**Maximum atomic spin moment and band gap of crystals that contain sulfur**

For 9 crystals that contain sulfur, the maximum atomic spin moment and band gap were calculated with LAK. The program used was VASP. The table below shows the results. All structures had first been relaxed with r2SCAN. The properties were then calculated with another method.

| crystal | structure | max. spin moment of an atom (μB) | band gap (eV) |
|---|---|---|---|
| CrCuS2 | R3m | 3.038 | 0.6 |
| MgCr2S4 | spinel | 3.056 | 1.9 |
| Cr4Se3S3 | R3 | 2.981 | 0.6 |
| K2MnS2 | Ibam | 4.366 | 2.2 |
| NaCrS2 | R-3m | 3.057 | 1.9 |
| MnCr2S4 | spinel | 4.359 | 1.4 |
| CoS2 | Pa-3 | 1.104 | 0.0 |
| Cr2CdS4 | spinel | 3.063 | 1.6 |
| CoCu2SiS4 | I-42m | 2.424 | 0.6 |

Of all crystals in the table, K2MnS2 has the largest maximum atomic spin moment and CoS2 the smallest. In general, the band gap is larger where the maximum atomic spin moment is larger, although there are exceptions. The tendency does not hold for MnCr2S4 and MgCr2S4. For MnCr2S4, the maximum atomic spin moment is 4.359 μB and the band gap is 1.4 eV. For MgCr2S4, they are 3.056 μB and 1.9 eV. So MnCr2S4 has the larger maximum atomic spin moment but the smaller band gap. Compare CrCuS2 and Cr2CdS4. Their maximum atomic spin moments are close, 3.038 μB against 3.063 μB. Their band gaps are not: 0.6 eV against 1.6 eV.